Point defects in crystals that contain indium: defect formation energy, maximum gap near the Fermi level and maximum shift of a host atom

The following table contains calculated values: the defect formation energy, maximum gap near the Fermi level and maximum shift of a host atom of 9 point defects in crystals that contain indium, obtained with PBEsol in VASP 6.6.1.

```
crystal     crystal structure                                                      defect  defect formation energy (eV)  max. gap near the Fermi level (eV)  max. shift of a host atom (Å)
ScInO3                    R32                         In-on-Sc antisite, cell of 40 atoms                         4.870                               2.686                           0.07
GaInP2                    R3m  In-on-P antisite (next to 1 Ga and 3 In), cell of 28 atoms                         3.037                               0.480                           0.28
Sc3AlIn2N6                 Cm   N vacancy (next to 2 Al, 1 In and 3 Sc), cell of 35 atoms                         2.958                               0.733                           0.54
Sc2InN3                  C2/m         N vacancy (next to 2 In and 4 Sc), cell of 35 atoms                         2.585                               0.554                           0.14
Al2GaInN4                  Pm           Ga-on-Al antisite (site 1 of 2), cell of 32 atoms                         1.825                               1.754                           0.05
ScGa2InO6                  R3                           Sc interstitial, cell of 41 atoms                         1.576                               2.384                           0.54
GaIn3P4                 P-43m                            H interstitial, cell of 33 atoms                         1.531                               0.726                           0.58
Ga3InO6                    R3           In-on-Ga antisite (site 2 of 3), cell of 40 atoms                         1.010                               2.123                           0.16
AlGaIn2O6                  R3           Al-on-In antisite (site 1 of 2), cell of 40 atoms                        -3.047                               2.130                           0.23
```

The H interstitial in GaIn3P4 shows the largest maximum shift of a host atom in the table (0.58 Å), while the smallest belongs to the Ga-on-Al antisite in Al2GaInN4 (0.05 Å). The maximum shift of a host atom does not follow the maximum gap near the Fermi level in any evident way here.

Defect energies are given for neutral defects, with atoms exchanged with the pure elements.